## Debye temperature and Young's modulus calculated for crystals that contain zirconium

For 14 crystals that contain zirconium, the Debye temperature and Young's modulus are given in the following table. The values were obtained from calculations with PET-OMat-S in UPET. The mean atomic mass in the table is not a result of the calculations. It follows directly from the formula.

| crystal | elastic Debye temperature (K) | mean atomic mass (u) | Young's modulus (GPa) |
|---|---|---|---|
| ZrTi3Re8 (P3m1) | 261 | 143.7 | 156.3 |
| Zr2Pd (I4/mmm) | 281 | 96.3 | 111.2 |
| ZrHfAl2Fe2 (P-62m) | 319 | 72.6 | 118.5 |
| ZrFe2Ge2 (I4/mmm) | 348 | 69.6 | 137.3 |
| ZrHf3Si3Ge (Pm) | 381 | 97.9 | 207.8 |
| Zr2W2C3 (R3m) | 437 | 83.7 | 269.0 |
| Zr2HfTiSi4Ge4 (C2) | 451 | 67.6 | 199.5 |
| ZrSiC2 (R3m) | 494 | 35.8 | 145.9 |
| ZrMnO3 (R3c) | 510 | 38.8 | 171.6 |
| ZrVCo4Si4 (C2/m) | 512 | 49.0 | 213.4 |
| ZrHfN2 (P2/m) | 519 | 74.4 | 337.4 |
| ZrHfV2N4 (Cmmm) | 605 | 53.5 | 340.9 |
| Zr2NbCN2 (I4mm) | 645 | 52.6 | 363.1 |
| Zr2Ti3N5 (C2/m) | 701 | 39.6 | 339.7 |

For Zr2NbCN2, the Young's modulus is highest in the table, at 363.1 GPa. For Zr2Pd, it is lowest, at 111.2 GPa. A higher Young's modulus mostly goes with a higher Debye temperature in this table, but not in every case. The trend does not hold everywhere. Compared with ZrSiC2, ZrHf3Si3Ge has a higher Young's modulus (207.8 GPa against 145.9 GPa), but its Debye temperature is lower (381 K against 494 K). The Young's modulus of ZrHfN2 (337.4 GPa) is close to that of Zr2Ti3N5 (339.7 GPa). Their Debye temperature, however, differs clearly, with 519 K for ZrHfN2 against 701 K for Zr2Ti3N5. For the 4 crystals that contain nitrogen, the Young's modulus averages 345.3 GPa. The remaining crystals average 173.1 GPa.